Calculated maximum zone-centre phonon frequency without LO shift, volume per atom, Young's modulus and Debye temperature of crystals of three elements

This table holds calculated maximum zone-centre phonon frequency without LO shift, volume per atom, Young's modulus and Debye temperature for 17 crystals of three elements. The method was MACE-MPA-0, and the program was MACE 0.3.16.

| crystal | structure | max. phonon at Γ, no LO shift (cm⁻¹) | volume per atom (Å³) | Young's modulus (GPa) | elastic Debye temperature (K) |
|---|---|---|---|---|---|
| Sc3PO7 | R3m | 975.50 | 13.491 | 92.7 | 465.92 |
| WTeO6 | P4mm | 879.08 | 14.121 | 276.4 | 590.09 |
| Hf3TiC4 | Cmmm | 729.22 | 12.072 | 473.7 | 610.23 |
| GePbO4 | Cmmm | 650.10 | 12.135 | 195.9 | 448.47 |
| WSnO4 | P4/mmm | 621.25 | 10.759 | 247.6 | 473.46 |
| CrMoN2 | P3m1 | 587.53 | 9.270 | 444.4 | 737.85 |
| GePb3C2 | Imm2 | 400.60 | 22.322 | 67.2 | 200.58 |
| Ta2VAl9 | Fmmm | 378.73 | 15.007 | 248.0 | 546.39 |
| In3SbP2 | Imm2 | 309.07 | 29.258 | 59.3 | 229.21 |
| ZrTaSi | Ima2 | 290.04 | 17.744 | 222.3 | 388.31 |
| InAlSb2 | P-4m2 | 280.15 | 32.816 | 52.9 | 211.77 |
| TiFeP | half-Heusler | 274.02 | 13.742 | 118.8 | 393.63 |
| ScTaGa2 | Pmmm | 216.85 | 17.252 | 154.7 | 335.83 |
| Na5InGe2 | P2_1/m | 216.79 | 28.352 | 25.2 | 206.01 |
| In3CoCu | P3m1 | 192.19 | 18.641 | 99.4 | 268.20 |
| KDyTe2 | R-3m | 142.32 | 36.185 | 42.8 | 180.42 |
| Y2InTl5 | I4/mmm | 119.78 | 26.944 | 59.8 | 167.24 |

Top of the range in Debye temperature: CrMoN2, 737.85 K. Bottom: Y2InTl5, 167.24 K. A higher Young's modulus usually goes with a higher Debye temperature in this table. Not all pairs follow the trend. ZrTaSi has a higher Young's modulus than Sc3PO7 (222.3 GPa vs. 92.7 GPa). Its Debye temperature is lower, though: 388.31 K vs. 465.92 K. Among the 5 crystals that contain indium, the mean Debye temperature is 216.49 K. Among the others it is 447.60 K.